The following band gaps of 10 crystals that contain antimony were calculated with Elk at the PBE level. Before these calculations, all structures had been relaxed with LDA. Unlike the other columns, the mean atomic mass follows directly from the formula.

| crystal | structure | band gap (eV) | mean atomic mass (u) |
|---|---|---|---|
| GaBSbAs | P3m1 | 0.00 | 69.30 |
| GaInSbAs | P3m1 | 0.00 | 95.31 |
| In2SbP | P3m1 | 0.00 | 95.59 |
| InSb | wurtzite | 0.00 | 118.29 |
| AlGaSbAs | P3m1 | 0.38 | 73.35 |
| CuSbI4 | P2/m | 0.45 | 115.48 |
| LiZnSb | P6_3mc | 0.50 | 64.69 |
| Al6SbAs5 | P3m1 | 0.53 | 54.86 |
| Al2SbAs | R3m | 0.55 | 62.66 |
| CuSbCl4 | P2/m | 0.83 | 54.52 |

A higher mean atomic mass generally goes with a smaller band gap across these crystals. The tendency does not hold for CuSbI4 and GaBSbAs. With a higher mean atomic mass (115.48 u against 69.30 u), CuSbI4 still has a larger band gap (0.45 eV against 0.00 eV). The 3 crystals that contain indium have a mean band gap of 0.00 eV, the others one of 0.46 eV.